This page collects calculated density and volume per atom for 13 crystals of two elements. The calculations were carried out in the unnamed plane-wave code at the PBE+D3(BJ) level.

```
crystal	structure	density (g/cm³)	volume per atom (Å³)
CrO2	CdI2 type	4.3	10.8
AlNi3	Cu3Au type	7.7	10.9
Ta2N	CdI2 type	15.7	13.2
ScAl3	Cu3Au type	3.1	16.6
WGe	rock salt	12.8	16.7
MoS2	R-3m	5.2	16.9
SnO	C2	6.4	17.5
SnAs	rock salt	6.8	23.5
SnS	rock salt	5.2	24.0
CuI	P4/nmm	6.3	25.2
NaBi	P4/mmm	7.1	27.1
HgTe	zinc blende	7.8	35.1
SrTe	rock salt	4.9	36.3
```

The volume per atom of SrTe, 36.3 Å³, is the largest value in the table. At the other end, 10.8 Å³ is obtained for CrO2. In this table, density and volume per atom do not appear to be related in any clear way.

Density is obtained as the mean atomic mass divided by the volume per atom. With the mass in u and the volume in Å³, the quotient is multiplied by 1.6605 to give g/cm³. AlNi3 and HgTe have nearly the same density (7.7 g/cm³ and 7.8 g/cm³) but clearly different volume per atom values (10.9 Å³ and 35.1 Å³).